# Computed values of formation energy, elastic constant C13 and elastic constant C11, crystals of space group P4/mmm

Here you find 9 crystals of space group P4/mmm, each with its formation energy, elastic constant C13 and elastic constant C11. These numbers come from PBEsol calculations run in GPAW.

```
crystal,formation energy (eV/atom),C13 (GPa),C11 (GPa)
KAgCl2,-1.13,16,46.90
GaInSe2,-0.41,51,84.65
TiGa,-0.52,99,217.28
La2ScAlO6,-3.38,100,347.01
ScAlIn2O6,-1.85,108,246.58
ZrTaC2,-0.82,111,548.47
TaAl,-0.22,116,365.85
TaWC2,-0.24,125,644.35
Hf3Pd5,-0.79,132,228.89
```

The highest elastic constant C13 in the table belongs to Hf3Pd5, with 132 GPa, and the lowest to KAgCl2, with 16 GPa. On the whole, a higher elastic constant C11 tends to come with a higher elastic constant C13. An exception: ZrTaC2 has an elastic constant C11 of 548.47 GPa and Hf3Pd5 one of 228.89 GPa, so the elastic constant C11 of ZrTaC2 is higher. Even so, the elastic constant C13 of ZrTaC2 (111 GPa) is lower than that of Hf3Pd5 (132 GPa). Splitting the table helps here: the 3 crystals that contain tantalum have an average elastic constant C13 of 117 GPa, the other crystals one of 84 GPa.